The densities of states near the Fermi level in the following table were computed in CP2K with optB88-vdW, for 11 crystals that contain tungsten. I should mention that the geometries were relaxed with r2SCAN before these calculations were done. The mean atomic mass needs no calculation of this kind, since it follows from the formula of each crystal.

| crystal | DOS within 0.2 eV of the Fermi level (states/eV per atom) | mean atomic mass (u) |
|---|---|---|
| W7Mo (P-4m2) | 0.35 | 173 |
| AlRu3W2 (P4/mmm) | 0.84 | 116 |
| Ta2WCN2 (Pm) | 0.14 | 98 |
| WP2 (C2/m) | 0.31 | 82 |
| NbWSi2Ge2 (C2/m) | 0.26 | 80 |
| Ti2TaWSi4 (Pmm2) | 0.48 | 72 |
| Ti2WSi2Ge4 (C2) | 0.31 | 70 |
| WMoSi4 (P4/mmm) | 0.08 | 65 |
| V3Ga2WC2 (P3m1) | 0.59 | 63 |
| VWSi4 (Cmmm) | 0.32 | 58 |
| V3WSi2C2 (P3m1) | 0.59 | 52 |

I don't see a clear connection between the mean atomic mass and the density of states near the Fermi level in these results. The lowest density of states near the Fermi level belongs to WMoSi4, at 0.08 states/eV per atom. The highest belongs to AlRu3W2, at 0.84 states/eV per atom.